Computed outward shift of the neighbours and maximum shift of a host atom for a set of point defects in crystals that contain sulfur

This step of the workflow collects the outward shift of the neighbours and maximum shift of a host atom of 10 point defects in crystals that contain sulfur, each calculated with Stillinger-Weber using LAMMPS 22 Jul 2025.

| crystal | crystal structure | defect | mean outward shift of neighbours (Å) | max. shift of a host atom (Å) |
|---|---|---|---|---|
| CdS | wurtzite | Cd vacancy, cell of 35 atoms | 0.00 | 0.000 |
| CdHg2S3 | P3m1 | Hg vacancy (site 1 of 2), cell of 23 atoms | 0.00 | 0.003 |
| Cd2SeS | Pm | S-on-Se antisite (site 4 of 4), cell of 32 atoms | −0.06 | 0.062 |
| Cd3SeS2 | P3m1 | S-on-Se antisite, cell of 24 atoms | −0.05 | 0.065 |
| Zn2SeS | R3m | Se-on-S antisite, cell of 28 atoms | 0.07 | 0.075 |
| Zn5CdS6 | P3m1 | Zn vacancy (site 3 of 5), cell of 47 atoms | −0.32 | 0.337 |
| ZnS | R3m | Zn vacancy (site 1 of 4), cell of 31 atoms | −0.32 | 0.341 |
| Zn6Se5S | Cm | Zn vacancy (site 4 of 6), cell of 23 atoms | −0.35 | 0.379 |
| ZnCd4Te3S2 | R3m | Cd vacancy (next to 1 S and 3 Te), cell of 29 atoms | −0.31 | 0.443 |
| CdZnS2 | R3m | Cd vacancy (site 2 of 2), cell of 31 atoms | −0.45 | 0.511 |

The outward shift of the neighbours mostly runs against the maximum shift of a host atom, so that a larger maximum shift of a host atom tends to come with a smaller outward shift of the neighbours. The S-on-Se antisite in Cd2SeS and the Se-on-S antisite in Zn2SeS are one counterexample. The maximum shift of a host atom of the Se-on-S antisite in Zn2SeS (0.075 Å) is larger than that of the S-on-Se antisite in Cd2SeS (0.062 Å), but the outward shift of the neighbours of the Se-on-S antisite in Zn2SeS (0.07 Å) is larger than that of the S-on-Se antisite in Cd2SeS (−0.06 Å).

Among the crystals, 6 contain zinc. Their mean maximum shift of a host atom is 0.348 Å, compared with 0.033 Å for the remaining ones. The two ends of the maximum shift of a host atom column are the Cd vacancy in CdZnS2, whose value of 0.511 Å is the largest, and the Cd vacancy in CdS, whose value of 0.000 Å is the smallest.